## Point defects in crystals that contain gallium: maximum gap near the Fermi level and maximum shift of a host atom

For 17 point defects in crystals that contain gallium, the table gives the maximum gap near the Fermi level and maximum shift of a host atom as calculated with PBE in VASP 6.6.1.

| crystal | crystal structure | defect | max. gap near the Fermi level (eV) | max. shift of a host atom (Å) |
|---|---|---|---|---|
| AlGaSbAs | Pmm2 | As-on-Ga antisite, cell of 32 atoms | 0.2 | 0.20 |
| AlGaIn2Sb4 | Pmm2 | Sb vacancy (next to 2 Al and 2 In), cell of 31 atoms | 0.2 | 0.71 |
| AlGa4As4P | R3m | As vacancy (site 3 of 4), cell of 29 atoms | 0.2 | 0.44 |
| Ga4As3P | P-43m | As vacancy, cell of 31 atoms | 0.5 | 0.25 |
| Ga4InN5 | R3m | In-on-Ga antisite (site 3 of 4), cell of 30 atoms | 0.5 | 0.19 |
| GaN | wurtzite | Ga vacancy, +4.5% biaxial strain in the (0001) plane, cell of 35 atoms | 0.6 | 0.31 |
| Al2Ga2BP5 | R3m | P-on-Ga antisite (site 2 of 2), cell of 30 atoms | 0.7 | 0.22 |
| Al4GaP5 | I-4 | P vacancy (next to 4 Al), cell of 29 atoms | 0.9 | 0.27 |
| Al2GaAsP2 | P3m1 | Ga vacancy, cell of 23 atoms | 0.9 | 0.20 |
| Al3Ga2InN6 | Cm | Al vacancy (site 3 of 3), cell of 35 atoms | 1.4 | 0.31 |
| Ga3InO6 | Cm | Ga vacancy (site 3 of 3), cell of 29 atoms | 1.4 | 0.22 |
| MgGa4CdO8 | F-43m | Ga vacancy, cell of 27 atoms | 1.7 | 0.28 |
| Ga3InN4 | Pm | N vacancy (site 3 of 4), cell of 31 atoms | 1.8 | 0.38 |
| ScGaN2 | Cm | Sc-on-Ga antisite, +1% biaxial strain in the (11-20) plane, cell of 32 atoms | 2.4 | 0.12 |
| CsGaS2 | C2/c | Ga vacancy, cell of 31 atoms | 2.4 | 0.89 |
| GaAlN2 | C222 | Ga-on-Al antisite, −0.5% biaxial strain in the (110) plane, cell of 32 atoms | 2.6 | 0.06 |
| AlGaO3 | R32 | Al vacancy, cell of 39 atoms | 3.5 | 0.24 |

The largest maximum shift of a host atom belongs to the Ga vacancy in CsGaS2 (0.89 Å), the smallest maximum shift of a host atom to the Ga-on-Al antisite in GaAlN2 (0.06 Å). Sorting by the maximum gap near the Fermi level does not give any clear pattern in the maximum shift of a host atom.